# Computed shear modulus, density and longitudinal speed of sound of selected crystals of space group Pm-3m

The shear modulus, density and longitudinal speed of sound of 18 crystals of space group Pm-3m were computed with MACE 0.3.16, using MACE-MPA-0, and are shown in the following table.

```
crystal  shear modulus (GPa)  density (g/cm³)  longitudinal speed of sound (km/s)
Hf3TaC4                223.3             13.0                               6.821
Hf4C3N                 216.2             13.0                               6.760
Hf3MoC4                208.2             11.8                               7.072
ZrHf3C4                199.9             11.0                               7.072
Mn3InC                  81.2              7.6                               5.714
BaCd3O4                 48.3              7.1                               4.954
MgPb3S4                 25.5              6.3                               3.713
LiNi3C                  65.4              6.1                               6.452
Ge                      27.5              6.1                               4.059
Y3InO                   46.4              5.9                               4.746
Y3GaO                   44.4              5.6                               4.996
Ba3GeO                  22.0              5.3                               3.649
Ge4TeS3                 34.3              4.8                               4.790
Y3AlO                   53.3              4.8                               5.508
Ba4Se3S                 23.9              4.7                               3.982
Sc3AlN                  79.8              3.4                               7.872
Ca4SeO3                 55.0              3.3                               6.914
Ca3PN                   48.0              2.6                               7.191
```

The longitudinal speed of sound ranges from 3.649 km/s for Ba3GeO to 7.872 km/s for Sc3AlN. There is a tendency for the shear modulus to be higher when the longitudinal speed of sound is higher. Compare Ca3PN with Mn3InC. The longitudinal speed of sound of Ca3PN is higher (7.191 km/s against 5.714 km/s), while its shear modulus is lower (48.0 GPa against 81.2 GPa), contrary to the tendency. Likewise, Sc3AlN does not follow the tendency when set beside Hf3TaC4. Although Sc3AlN has a higher longitudinal speed of sound than Hf3TaC4 (7.872 km/s and 6.821 km/s), its shear modulus is lower, at 79.8 GPa against 223.3 GPa for Hf3TaC4.